The table below lists the maximum shift of a host atom and outward shift of the neighbours of 17 point defects in crystals that contain carbon, calculated with PET-OMat-S in UPET 0.3.1.

```json
[
  {"crystal": "Ge3C", "crystal structure": "P3m1", "defect": "C vacancy, cell of 35 atoms", "max. shift of a host atom (Å)": 1.622, "mean outward shift of neighbours (Å)": -0.251},
  {"crystal": "Zr2CS", "crystal structure": "P6_3/mmc", "defect": "S vacancy, cell of 31 atoms", "max. shift of a host atom (Å)": 0.029, "mean outward shift of neighbours (Å)": 0.010},
  {"crystal": "WSiC2", "crystal structure": "P3m1", "defect": "Si-on-C antisite (next to 1 Si and 3 W), cell of 32 atoms", "max. shift of a host atom (Å)": 0.341, "mean outward shift of neighbours (Å)": 0.319},
  {"crystal": "CaCN2", "crystal structure": "R-3m", "defect": "Ca vacancy, −0.5% biaxial strain in the (0001) plane, cell of 31 atoms", "max. shift of a host atom (Å)": 0.253, "mean outward shift of neighbours (Å)": 0.241},
  {"crystal": "LaLuCO", "crystal structure": "R3m", "defect": "C vacancy, cell of 27 atoms", "max. shift of a host atom (Å)": 0.174, "mean outward shift of neighbours (Å)": 0.117},
  {"crystal": "HfTi2Si3C6", "crystal structure": "P31m", "defect": "Ti vacancy, cell of 35 atoms", "max. shift of a host atom (Å)": 0.343, "mean outward shift of neighbours (Å)": -0.023},
  {"crystal": "Si5SnC6", "crystal structure": "C2", "defect": "Si-on-C antisite (site 3 of 3), cell of 36 atoms", "max. shift of a host atom (Å)": 0.262, "mean outward shift of neighbours (Å)": 0.258},
  {"crystal": "Si8GeC3", "crystal structure": "P3m1", "defect": "Ge-on-Si antisite (site 5 of 8), cell of 36 atoms", "max. shift of a host atom (Å)": 0.089, "mean outward shift of neighbours (Å)": 0.089},
  {"crystal": "TiTa2C3", "crystal structure": "I4/mmm", "defect": "Ti vacancy, cell of 29 atoms", "max. shift of a host atom (Å)": 0.057, "mean outward shift of neighbours (Å)": 0.048},
  {"crystal": "Ti2Ta2NbVC6", "crystal structure": "Amm2", "defect": "C vacancy (site 3 of 6), cell of 23 atoms", "max. shift of a host atom (Å)": 0.084, "mean outward shift of neighbours (Å)": 0.066},
  {"crystal": "Zr5Al2C3", "crystal structure": "R-3m", "defect": "C vacancy (site 2 of 2), cell of 29 atoms", "max. shift of a host atom (Å)": 0.070, "mean outward shift of neighbours (Å)": 0.066},
  {"crystal": "Ge2Sn3C", "crystal structure": "P3m1", "defect": "Ge-on-C antisite, cell of 24 atoms", "max. shift of a host atom (Å)": 0.338, "mean outward shift of neighbours (Å)": 0.287},
  {"crystal": "Si2GeC", "crystal structure": "Cm", "defect": "C vacancy, +2% biaxial strain in the (10-10) plane, cell of 31 atoms", "max. shift of a host atom (Å)": 1.627, "mean outward shift of neighbours (Å)": -0.252},
  {"crystal": "Al2Fe3Mo3C2", "crystal structure": "P-4m2", "defect": "Mo-on-Fe antisite (10-fold site), cell of 30 atoms", "max. shift of a host atom (Å)": 0.100, "mean outward shift of neighbours (Å)": 0.100},
  {"crystal": "Si4Ge2SnC3", "crystal structure": "P3m1", "defect": "Sn-on-Si antisite (site 3 of 4), cell of 30 atoms", "max. shift of a host atom (Å)": 0.239, "mean outward shift of neighbours (Å)": 0.239},
  {"crystal": "Ti3Nb2CN4", "crystal structure": "Cm", "defect": "N vacancy (site 4 of 4), cell of 29 atoms", "max. shift of a host atom (Å)": 0.135, "mean outward shift of neighbours (Å)": 0.091},
  {"crystal": "Si7C", "crystal structure": "Cm", "defect": "Si-on-C antisite, −0.75% biaxial strain in the (001) plane, cell of 32 atoms", "max. shift of a host atom (Å)": 0.340, "mean outward shift of neighbours (Å)": 0.328}
]
```

The largest maximum shift of a host atom in the table belongs to the C vacancy in Si2GeC (1.627 Å), the smallest to the S vacancy in Zr2CS (0.029 Å). No clear relation between outward shift of the neighbours and maximum shift of a host atom shows up in this table. Splitting the table, the 5 crystals that contain germanium average 0.783 Å in maximum shift of a host atom, while the remaining ones average 0.182 Å.